Calculated density and volume per atom of crystals that contain cobalt

Below we give the density and volume per atom for 8 crystals that contain cobalt, as calculated with LDA in the unnamed plane-wave code. Unlike the other columns, the mean atomic mass is not a calculated result. It follows from the formula alone.

| crystal | structure | density (g/cm³) | volume per atom (Å³) | mean atomic mass (u) |
|---|---|---|---|---|
| CoSn2 | I4/mcm | 9.48 | 17.29 | 99 |
| YCo2Ge2 | I4/mmm | 7.89 | 14.82 | 70 |
| GaCo | CsCl type | 9.63 | 11.09 | 64 |
| AlCo3 | Cu3Au type | 8.16 | 10.36 | 51 |
| CoSi | P2_13 | 7.02 | 10.29 | 44 |
| CoSi | rock salt | 6.06 | 11.93 | 44 |
| AlCo | rock salt | 5.57 | 12.82 | 43 |
| ScCo3B2 | P6/mmm | 6.98 | 9.65 | 41 |

The largest volume per atom belongs to CoSn2 (17.29 Å³) and the smallest volume per atom to ScCo3B2 (9.65 Å³). A higher mean atomic mass mostly goes with a larger volume per atom in this set. Compared with AlCo, AlCo3 has a higher mean atomic mass (51 u against 43 u), yet a smaller volume per atom (10.36 Å³ against 12.82 Å³), contrary to the trend.